Below are 9 point defects in crystals that contain antimony. Their change in volume per atom, maximum gap near the Fermi level and distance to the site's neighbours come from calculations with PBEsol in VASP 6.6.1.

| crystal | crystal structure | defect | change in volume (%) | max. gap near the Fermi level (eV) | mean distance to neighbours (Å) |
|---|---|---|---|---|---|
| NbFeSb | half-Heusler | Ge-doped, cell of 24 atoms | -1.235 | 0.50 | 2.5092 |
| ZrCoSb | half-Heusler | Si-doped, cell of 24 atoms | -1.464 | 1.00 | 2.5434 |
| Al2GaSb3 | P3m1 | Hg-doped, cell of 36 atoms | 0.695 | 0.21 | 2.7578 |
| Al2SbAs | F-43m | 12.5% Si | -0.181 | 0.45 | 2.4586 |
| AlGa2SbAs2 | Cm | 8.33% Ge | -0.014 | 0.48 | 2.4288 |
| GaAlSb2 | R3m | Zn-doped, cell of 28 atoms | -0.609 | 0.24 | 2.6038 |
| BiSbO4 | Cmmm | N-doped, cell of 24 atoms | -0.523 | 0.61 | 2.0142 |
| InAlSb2 | R3m | Cd-doped, −1% biaxial strain in the (0001) plane, cell of 28 atoms | 0.407 | 0.39 | 2.7554 |
| K5CuSb2 | R-3m | 25% Pb, +1.2% biaxial strain in the (0001) plane | 0.964 | 0.22 | 2.9440 |

In most cases, a larger maximum gap near the Fermi level goes with a smaller change in volume per atom. There may be exceptions. AlGa2SbAs2 with 8.33% Ge does not fit the trend when compared with Zn-doped GaAlSb2. It has the larger maximum gap near the Fermi level of the two (0.48 eV and 0.24 eV). However, its change in volume per atom is larger (-0.014 % and -0.609 %). The largest change in volume per atom belongs to K5CuSb2 with 25% Pb, with 0.964 %. The smallest change in volume per atom belongs to Si-doped ZrCoSb, with -1.464 %.